# Calculated surface energy, work function and band gap for films with (101) faces that contain indium

For 6 films with (101) faces that contain indium, surface energy, work function and band gap were calculated with PBEsol using VASP. The results are listed below.

```
crystal,crystal structure,film,surface energy (J/m²),work function (eV),band gap (eV)
In(101),I4/mmm,13.5 Å,0.41,3.943,0.000
InBi(101),P4/nmm,13.8 Å,0.39,4.043,0.000
ZnIn2(101),I4/mcm,8.4 Å,0.58,4.054,0.000
In2Ag(101),I4/mcm,6.5 Å,0.66,4.115,0.000
InTe(101),I4/mcm,10.8 Å,0.42,4.268,0.000
In2Ni(101),I4/mcm,10.3 Å,0.87,4.299,0.000
```

The table shows a tendency for surface energy to be higher where work function is larger. InBi(101) and In(101) do not fit this pattern. Work function is larger for InBi(101) (4.043 eV against 3.943 eV), while its surface energy is lower (0.39 J/m² against 0.41 J/m²). In2Ni(101) has the highest surface energy, 0.87 J/m², and InBi(101) the lowest, 0.39 J/m².